For 10 crystals that contain oxygen, the table gives the elastic constant C12, band gap and volume per atom as calculated with PBEsol. The calculations were run in the unnamed plane-wave code.

| crystal | C12 (GPa) | band gap (eV) | volume per atom (Å³) |
|---|---|---|---|
| ScBiO4 (I-4) | −1.2 | 2.2 | 26.677 |
| LaCrSbO (P4/nmm) | 57.9 | 0.0 | 19.908 |
| Sc6In2O (Fm-3m) | 60.3 | 0.0 | 19.444 |
| SrCaO2 (P-3m1) | 73.5 | 3.0 | 14.989 |
| ZrHfO4 (I-4m2) | 107.0 | 4.0 | 14.057 |
| KBaTi2O6 (Fm-3m) | 95.3 | 0.0 | 12.271 |
| ScInO3 (R-3) | 156.6 | 3.2 | 12.124 |
| MgZn5O6 (P3m1) | 119.9 | 1.0 | 11.797 |
| SrCaRu2O6 (P4/mmm) | 130.1 | 0.0 | 11.763 |
| TlHO2 (Pa-3) | 109.5 | 0.0 | 10.543 |

- As a rule, a higher elastic constant C12 goes with a smaller volume per atom in this table, with some exceptions.
- ScInO3 and TlHO2 go against this. The elastic constant C12 of ScInO3 is higher (156.6 GPa against 109.5 GPa), but its volume per atom is larger than that of TlHO2 (12.124 Å³ against 10.543 Å³).
- ScBiO4 has the largest volume per atom in the table, 26.677 Å³, and TlHO2 the smallest, 10.543 Å³.
- For the 3 crystals that contain scandium, the average volume per atom is 19.415 Å³. For all the others it is 13.618 Å³.

As a rule, PBEsol underestimates band gaps compared with measurements.